**Density and volume per atom of crystals of space group P6_3mc that contain tin, calculated values**

This brief covers 11 crystals of space group P6_3mc that contain tin. Their density and volume per atom, as listed in the table, were calculated with MACE-MPA-0 in MACE. Unlike the other columns, the mean atomic mass is determined by the formula alone.

| crystal | mean atomic mass (u) | density (g/cm³) | volume per atom (Å³) |
|---|---|---|---|
| SiSnC2 | 42.7 | 5.23 | 13.55 |
| LuCuSn | 119.1 | 9.52 | 20.77 |
| GeSn2C | 80.5 | 6.02 | 22.20 |
| GdCuSn | 113.2 | 8.41 | 22.33 |
| NdCuSn | 108.8 | 7.68 | 23.55 |
| SmAuSn | 155.3 | 10.36 | 24.91 |
| NdAuSn | 153.3 | 10.03 | 25.39 |
| NdAgSn | 123.6 | 8.03 | 25.58 |
| SiGe2Sn | 73.0 | 4.74 | 25.59 |
| Ge3Sn | 84.1 | 5.31 | 26.34 |
| LaAuSn | 151.5 | 9.53 | 26.39 |

A higher mean atomic mass is, for the most part, accompanied by a higher density. The tendency does not hold for NdAgSn compared with LuCuSn. Although the mean atomic mass of NdAgSn is higher, 123.6 u as opposed to 119.1 u, its density of 8.03 g/cm³ is lower than the 9.52 g/cm³ of LuCuSn.

The lower density of NdAgSn relative to LuCuSn arises despite its heavier atoms. The explanation lies wholly in the space each atom occupies: 25.58 Å³ for NdAgSn and 20.77 Å³ for LuCuSn. Averaged over the 3 crystals that contain germanium, the density is 5.36 g/cm³. For the remaining crystals the mean is 8.60 g/cm³.